For 9 point defects in crystals that contain phosphorus, the distance to the site's neighbours and change in volume per atom were calculated with PET-OMAD-S using UPET, and the results are collected below.

```
crystal      crystal structure                                           defect  mean distance to neighbours (Å)  change in volume (%)
Al2GaP3                     Cm                       Ge-doped, cell of 24 atoms                            2.356                -0.253
Ga2AsP                   P-4m2  12.5% Si, +1% biaxial strain in the (001) plane                            2.371                -0.588
Al2GaInAs3P               Amm2                       Zn-doped, cell of 32 atoms                            2.424                -0.207
LiCo6P4                  P-6m2                                           25% Te                            2.449                10.798
GaInP2                     R3m                                         14.3% Mg                            2.474                -0.347
AlIn5As3P3                P3m1                       Hg-doped, cell of 36 atoms                            2.533                -0.210
AlGa2As2P                   Pm                       Te-doped, cell of 24 atoms                            2.668                 3.127
In6SbAsP4                 C222                       Pb-doped, cell of 24 atoms                            2.745                 1.321
LiLaSnP2                  Pmmm                                           25% Hf                            2.820                -3.040
```

Ge-doped Al2GaP3 sits at the bottom of the distance to the site's neighbours range with 2.356 Å, and LiLaSnP2 with 25% Hf at the top with 2.820 Å. Compared across the table, distance to the site's neighbours and change in volume per atom follow no evident pattern.